## Results for manganese-doped crystals that contain germanium, distance to the site's neighbours and change in volume per atom

The table lists the distance to the site's neighbours and change in volume per atom of 7 manganese-doped crystals that contain germanium. All values were calculated with r2SCAN in VASP 6.6.1.

```
crystal     crystal structure                      defect  mean distance to neighbours (Å)  change in volume (%)
ZnCu2GeTe4              I-42m  Mn-doped, cell of 32 atoms                            2.692                 1.996
GeSn                     P3m1  Mn-doped, cell of 32 atoms                            2.552                −1.509
SiGe              zinc blende  Mn-doped, cell of 32 atoms                            2.470                 0.723
SiGe7                      Cm  Mn-doped, cell of 32 atoms                            2.458                 0.734
SiGe3                    C2/m  Mn-doped, cell of 32 atoms                            2.439                 0.704
MgGeO3                    R-3  Mn-doped, cell of 40 atoms                            2.161                 1.053
Ge3N4                   Fd-3m  Mn-doped, cell of 28 atoms                            1.987                −0.297
```

Between distance to the site's neighbours and change in volume per atom, no clear connection appears in this table. At the top of the range in distance to the site's neighbours stands Mn-doped ZnCu2GeTe4, with 2.692 Å. At the bottom stands Mn-doped Ge3N4, with 1.987 Å.